# Computed minimum direct gap and effective electron mass of crystals of space group Pnma

The table below lists the minimum direct gap and effective electron mass of 10 crystals of space group Pnma, all calculated with r2SCAN in VASP 6.6.1. The structures used here were not relaxed with the same method. They had been relaxed earlier with PBEsol.

```
crystal  minimum direct gap (eV)  electron mass (mₑ)
In2SnO5                      1.6                 0.2
LaLuO3                       4.8                 2.0
ZnSiO3                       4.6                 0.3
CsCSN                        4.6                 0.9
GaHO2                        4.3                 0.3
LiHgPO4                      2.1                 0.4
LaScO3                       4.6                 1.3
LaYO3                        5.1                 2.2
LiClO3                       5.4                 2.3
La2TiO5                      4.0                 2.2
```

There is a tendency here: where the effective electron mass is larger, the minimum direct gap is mostly larger as well. The tendency does not always hold. For La2TiO5 the effective electron mass is 2.2 mₑ, for ZnSiO3 it is 0.3 mₑ. The minimum direct gap of La2TiO5 is 4.0 eV, which is smaller than the 4.6 eV of ZnSiO3.

The effective electron mass spans from 0.2 mₑ for In2SnO5 up to 2.3 mₑ for LiClO3. Among the crystals, 4 contain lanthanum. Their mean effective electron mass is 1.9 mₑ, whereas that of the others is 0.7 mₑ.